## Worked example: Young's modulus, density of states near the Fermi level and elastic constant C11 of crystals that contain niobium

Using PBE as implemented in VASP 6.6.1, the Young's modulus, density of states near the Fermi level and elastic constant C11 were calculated for 9 crystals that contain niobium. The results are shown below.

| crystal | structure | Young's modulus (GPa) | DOS within 0.2 eV of the Fermi level (states/eV per atom) | C11 (GPa) |
|---|---|---|---|---|
| ZrNbC2 | P4/mmm | 458.86 | 0.32 | 494.8 |
| TiNb2N3 | I4/mmm | 399.75 | 0.47 | 498.4 |
| NbMo2 | I4/mmm | 257.14 | 0.49 | 409.5 |
| Nb2Mn | P-3m1 | 173.93 | 0.79 | 277.3 |
| TaNbSi2 | P4/mmm | 169.07 | 0.65 | 240.8 |
| BaNb2PbO6 | Fm-3m | 165.01 | 0.33 | 309.8 |
| NbNiSi | P4_2/mmc | 108.22 | 1.04 | 228.0 |
| TaNbGe | P3m1 | 95.76 | 0.53 | 192.7 |
| TaNbSe8 | P422 | 82.76 | 0.26 | 107.7 |

If we order the crystals by Young's modulus, the elastic constant C11 mostly increases along the list as well. Check ZrNbC2 and TiNb2N3 for yourself. ZrNbC2 has the higher Young's modulus (458.86 GPa, against 399.75 GPa for TiNb2N3), yet its elastic constant C11 (494.8 GPa) is lower than that of TiNb2N3 (498.4 GPa). A mean Young's modulus of 115.86 GPa is found for the 3 crystals that contain tantalum, and one of 260.49 GPa for the rest. The Young's modulus ranges from 82.76 GPa for TaNbSe8 up to 458.86 GPa for ZrNbC2.